# Mean nearest-neighbour distance, band gap and formation energy of crystals of 5 elements

This file holds mean nearest-neighbour distance, band gap and formation energy for 16 crystals of 5 elements. The values come from PBE calculations run in VASP 6.6.1. Note on mean atomic mass: it is derived from the formula alone.

| crystal | structure | mean nearest-neighbour distance (Å) | band gap (eV) | formation energy (eV/atom) | mean atomic mass (u) |
|---|---|---|---|---|---|
| VCoNiRuSi8 | Cm | 2.34 | 0.00 | -0.293 | 41.2 |
| KYTaAlO6 | P4mm | 2.07 | 1.83 | -2.899 | 43.2 |
| Ba2SrZrTi2O9 | Cmmm | 2.16 | 2.08 | -3.179 | 46.2 |
| Rb3AgAu2C6N6 | P-1 | 1.62 | 3.23 | -0.127 | 50.8 |
| SrLiLaHf3O9 | P3m1 | 2.11 | 3.47 | -3.277 | 60.9 |
| MgZn2CdSe2S2 | P-42m | 2.46 | 1.47 | -0.848 | 61.2 |
| Ti2WMoCN | Pmm2 | 2.04 | 0.00 | -0.595 | 66.9 |
| AlGaIn2As3N | R3m | 2.39 | 0.00 | -0.050 | 70.6 |
| CsRbHf2Cu2N4 | I-42m | 2.30 | 0.26 | -0.574 | 75.8 |
| NiPtRu2Si3Ge | Pm | 2.42 | 0.00 | -0.533 | 76.6 |
| AlGa2InSbAs3 | P3m1 | 2.55 | 0.00 | -0.245 | 78.5 |
| AlGaInSbAs2 | Pmm2 | 2.58 | 0.00 | -0.242 | 80.5 |
| AlGaIn8As8P2 | Pm | 2.59 | 0.00 | -0.252 | 83.8 |
| Ge6Sn3Te3Se4S2 | Cm | 2.72 | 0.46 | -0.221 | 86.4 |
| Ga2In2Sb2AsP | P1 | 2.54 | 0.00 | -0.199 | 89.8 |
| K8Ag2Au2Bi3Sb | Cm | 3.20 | 0.92 | -0.411 | 104.4 |

K8Ag2Au2Bi3Sb has the largest mean nearest-neighbour distance in the table, 3.20 Å. Rb3AgAu2C6N6 has the smallest mean nearest-neighbour distance, 1.62 Å. In most cases, the mean atomic mass is higher where the mean nearest-neighbour distance is larger. This is a tendency, not a rule. One exception is VCoNiRuSi8. It has a larger mean nearest-neighbour distance than Ti2WMoCN (2.34 Å against 2.04 Å), but its mean atomic mass is lower (41.2 u against 66.9 u). Compare VCoNiRuSi8 (mean nearest-neighbour distance 2.34 Å, mean atomic mass 41.2 u) with CsRbHf2Cu2N4 (mean nearest-neighbour distance 2.30 Å, mean atomic mass 75.8 u). The mean nearest-neighbour distance is close, the mean atomic mass is clearly different.